# Table of volume per atom, formation energy and density: crystals that contain boron

The volume per atom, formation energy and density below were calculated for 6 crystals that contain boron with PBEsol, using Quantum ESPRESSO. The mean atomic mass is not a calculated result. It follows from the formula.

| crystal | volume per atom (Å³) | formation energy (eV/atom) | density (g/cm³) | mean atomic mass (u) |
|---|---|---|---|---|
| ScB4As5 (R3m) | 15.4 | -0.0276 | 4.984 | 46.28 |
| AlBSbN (Pmm2) | 14.4 | -0.0658 | 4.989 | 43.39 |
| FePtB2 (Pmc2_1) | 9.1 | -0.1646 | 12.479 | 68.14 |
| AlMoB (Cmcm) | 11.4 | -0.4868 | 6.467 | 44.58 |
| B6SbN5 (Cm) | 8.0 | -0.5544 | 4.436 | 21.39 |
| Al3Ga2B3N8 (Pm) | 8.8 | -0.9984 | 4.284 | 22.80 |

The formation energy is mostly higher where the volume per atom is larger. AlMoB and FePtB2 break the pattern. The volume per atom of AlMoB is larger (11.4 Å³ against 9.1 Å³), but its formation energy is lower (-0.4868 eV/atom against -0.1646 eV/atom). The largest volume per atom belongs to ScB4As5 (15.4 Å³), the smallest to B6SbN5 (8.0 Å³).